Films that contain oxygen and their surface energy and minimum direct gap

We calculated the surface energy and minimum direct gap of 21 films that contain oxygen with PBEsol, using the unnamed code, and collected the results in the table.

\begin{tabular}{lrrrr}
\hline
crystal & crystal structure & film & surface energy (J/m²) & minimum direct gap (eV) \\
\hline
PbO2(010) & Pbcn & 14.8 Å & 0.983 & 0.26 \\
GaCuO2(11-20) & R-3m & 7.4 Å & 1.128 & 0.65 \\
GeO2(110) & C222\_1 & 13.2 Å & 1.267 & 0.69 \\
Zn3CdO4(11-20) & P3m1 & 6.6 Å & 0.853 & 1.11 \\
In2O3(0001) & R-3c & 12.1 Å & 1.211 & 1.29 \\
WO3(100) & P4/ncc & 10.5 Å & 0.889 & 1.49 \\
SnO2(0001) & P3\_121 & 6.3 Å & 0.815 & 1.51 \\
Pb3O4(100) & Pbam & 6.8 Å & 0.300 & 1.84 \\
Nb2O5(010) & Pmmn & 19.3 Å & 0.724 & 1.84 \\
MgZn3O4(010) & Cm & 4.9 Å & 1.179 & 1.88 \\
MgGaInO4(11-20) & R3m & 6.7 Å & 1.206 & 1.88 \\
MgZnO2(11-20) & R3m & 6.5 Å & 1.213 & 1.93 \\
BaO(001) & rock salt & 5.5 Å & 0.280 & 2.22 \\
KSbO3(10-11) & R-3 & 13.6 Å & 0.658 & 2.54 \\
Li2O(010) & Pnma & 7.7 Å & 0.880 & 2.70 \\
LaSbO4(010) & Pbcn & 12.9 Å & 0.977 & 2.76 \\
CdHClO(11-20) & P6\_3mc & 7.3 Å & 0.397 & 3.01 \\
ZrHfO4(100) & Pmmn & 8.9 Å & 1.556 & 3.16 \\
SiO2(110) & rutile & 14.8 Å & 1.358 & 3.89 \\
TaAlO4(001) & C2/m & 12.3 Å & 0.894 & 4.01 \\
YPO4(110) & I4\_1/amd & 9.7 Å & 0.946 & 4.87 \\
\hline
\end{tabular}

Sorting by minimum direct gap does not sort the crystals by surface energy in any clear way, so the two seem unrelated in this table. Start with the extremes: the surface energy is highest for ZrHfO4(100), at 1.556 J/m², and lowest for BaO(001), at 0.280 J/m².